## Computed Drude plasma energy, product of resistivity and mean free path and Young's modulus for elemental crystals

Below are 8 elemental crystals, each with its Drude plasma energy, product of resistivity and mean free path and Young's modulus as calculated with PBE in VASP 6.6.1.

```
crystal     Drude plasma energy (eV)  resistivity × mean free path (×10⁻¹⁶ Ω m²)  Young's modulus (GPa)
Rh (fcc)                        9.87                                        3.27                  388.5
Ir (fcc)                       10.39                                        3.74                  547.9
Co (hcp)                        6.33                                        6.17                  270.9
Bi (Pm-3m)                     10.83                                        6.94                   44.9
La (fcc)                        5.30                                        7.93                   37.3
Pb (fcc)                        8.94                                        8.49                   31.7
Ag (hcp)                        8.90                                        8.60                   76.6
Li (fcc)                        6.64                                        9.39                   14.9
```

The table shows a tendency for the Young's modulus to decrease as the product of resistivity and mean free path increases. Counter to this tendency, the Young's modulus of Ag (76.6 GPa) is higher than that of La (37.3 GPa), even though the product of resistivity and mean free path of Ag is larger (8.60 ×10⁻¹⁶ Ω m² vs 7.93 ×10⁻¹⁶ Ω m²). Ir has the highest Young's modulus in the table, at 547.9 GPa, and Li the lowest, at 14.9 GPa.